## Point defects in crystals that contain oxygen: calculated maximum atomic spin moment and gap between filled and empty levels

For 13 point defects in crystals that contain oxygen, the maximum atomic spin moment and gap between filled and empty levels were calculated with DD-RSH-CAM using the unnamed code, and the results are given below. A prior relaxation with r2SCAN provided the crystal structures for these calculations.

| crystal | crystal structure | defect | max. spin moment of an atom (μB) | gap between filled and empty levels (eV) |
|---|---|---|---|---|
| ZrO2 | P2_1/c | Ca-doped, cell of 24 atoms | 0.806 | 3.117 |
| PbTiO3 | P4mm | V-doped, cell of 40 atoms | 0.828 | 3.919 |
| GeO2 | rutile | Li-doped, cell of 24 atoms | 0.628 | 0.000 |
| KNbO3 | Amm2 | Ru-doped, cell of 40 atoms | 1.798 | 3.494 |
| Zn2GaNO2 | Cmc2_1 | Cd-doped, cell of 36 atoms | 0.438 | 1.796 |
| Bi2SeO2 | I4/mmm | 3.85% Ru | 3.555 | 1.267 |
| LuVO4 | I4_1/a | close pair of Se dopants, cell of 24 atoms | 0.831 | 3.259 |
| YGaO3 | P6_3cm | Zn-doped, cell of 30 atoms | 0.255 | 2.131 |
| ScHfTaO6 | P4_2nm | Sc vacancy, cell of 35 atoms | 0.553 | 0.000 |
| Sr3V2O8 | R-3m | 8.33% In | 0.302 | 2.397 |
| LaNbO4 | I4_1/a | Ru-doped, cell of 48 atoms | 0.601 | 3.506 |
| CaGa2O4 | spinel | Ca vacancy, cell of 27 atoms | 0.538 | 3.431 |
| WO3 | P4/ncc | Mg-doped, cell of 32 atoms | 1.523 | 0.975 |

The gap between filled and empty levels does not follow the maximum atomic spin moment in any clear way here.